**Crystals of space group Pnnm and their calculated Debye temperature and mean nearest-neighbour distance**

The following table summarises the Debye temperature and mean nearest-neighbour distance of 11 crystals of space group Pnnm, each calculated with PET-MAD-S 1.6 as implemented in UPET.

```
crystal,elastic Debye temperature (K),mean nearest-neighbour distance (Å)
FeTe2,361,2.551
OsSe2,399,2.463
OsAs2,444,2.459
RuAs2,481,2.457
Pd2Si,263,2.442
FeSe2,459,2.365
FeAs2,525,2.356
Mg3Al2S6,406,2.307
TaMoN2,574,2.205
NbMoN2,709,2.199
VMoN2,782,2.105
```

Of all entries, FeTe2 shows the largest mean nearest-neighbour distance, at 2.551 Å, while VMoN2 shows the smallest mean nearest-neighbour distance, at 2.105 Å. In most cases, a larger mean nearest-neighbour distance goes together with a lower Debye temperature. The trend does not hold for RuAs2 and Mg3Al2S6. Although RuAs2 has the larger mean nearest-neighbour distance of the two (2.457 Å against 2.307 Å), its Debye temperature is higher than that of Mg3Al2S6 (481 K against 406 K). Although the mean nearest-neighbour distance of RuAs2 (2.457 Å) is close to that of Pd2Si (2.442 Å), the two differ clearly in Debye temperature, with 481 K and 263 K.